### Films with (10-10) faces: calculated mean nearest-neighbour distance and surface energy

The table below lists the mean nearest-neighbour distance and surface energy of 6 films with (10-10) faces, all calculated with PET-OMat-S in UPET.

```
crystal,crystal structure,film,mean nearest-neighbour distance (Å),surface energy (J/m²)
LiC6(10-10),P6/mmm,7.5 Å,1.4958,3.791
MoN(10-10),P6_3/mmc,12.4 Å,2.1381,1.674
Al3NiCu2(10-10),P-3m1,14.3 Å,2.4938,1.327
NbCrGe(10-10),P-62m,5.8 Å,2.5713,2.312
TiCrSb2(10-10),P-3m1,7.0 Å,2.7242,0.940
Mg5In(10-10),P-62m,14.4 Å,3.1115,0.659
```

The surface energy ranges from 0.659 J/m² for Mg5In(10-10) to 3.791 J/m² for LiC6(10-10). Sorting the crystals by mean nearest-neighbour distance reveals a general tendency for the surface energy to be lower where the mean nearest-neighbour distance is larger. A counterexample is provided by NbCrGe(10-10), whose mean nearest-neighbour distance of 2.5713 Å is larger than the 2.1381 Å of MoN(10-10), while its surface energy of 2.312 J/m² is higher than that of MoN(10-10), which is 1.674 J/m².